**Computed density of states near the Fermi level, mean nearest-neighbour distance and work function of selected films that contain ruthenium**

This table collects calculated density of states near the Fermi level, mean nearest-neighbour distance and work function for 8 films that contain ruthenium. All values come from rev-vdW-DF2 calculations carried out in CP2K.

```
crystal          crystal structure                     film  DOS within 0.2 eV of the Fermi level (states/eV per atom)  mean nearest-neighbour distance (Å)  work function (eV)
TaNb3Ru4(010)                    –  12 Å, Nb at the surface                                                      0.943                                 2.64                4.63
TiAl2Ru3(110)                    –  12 Å, Ti at the surface                                                      0.655                                 2.56                5.01
ZrAl2Ru3(110)                    –  12 Å, Zr at the surface                                                      0.824                                 2.56                4.55
TiTaNb2Ru4(010)                  –  12 Å, Ti at the surface                                                      1.113                                 2.64                3.88
BaRu2As2(101)               I4/mmm                    7.8 Å                                                      1.016                                 2.63                4.26
TaNb2VRu4(010)                   –   12 Å, V at the surface                                                      0.924                                 2.58                4.90
TaNb2Ru4W(010)                   –   12 Å, W at the surface                                                      0.866                                 2.61                5.02
AlRu(110)                        –  12 Å, Al at the surface                                                      0.886                                 2.56                5.04
```

On the whole, the mean nearest-neighbour distance is larger where the density of states near the Fermi level is higher. The tendency does not hold for BaRu2As2(101) and TaNb3Ru4(010). With a density of states near the Fermi level of 1.016 states/eV per atom, BaRu2As2(101) exceeds TaNb3Ru4(010) (0.943 states/eV per atom), while its mean nearest-neighbour distance of 2.63 Å is smaller than the 2.64 Å of TaNb3Ru4(010).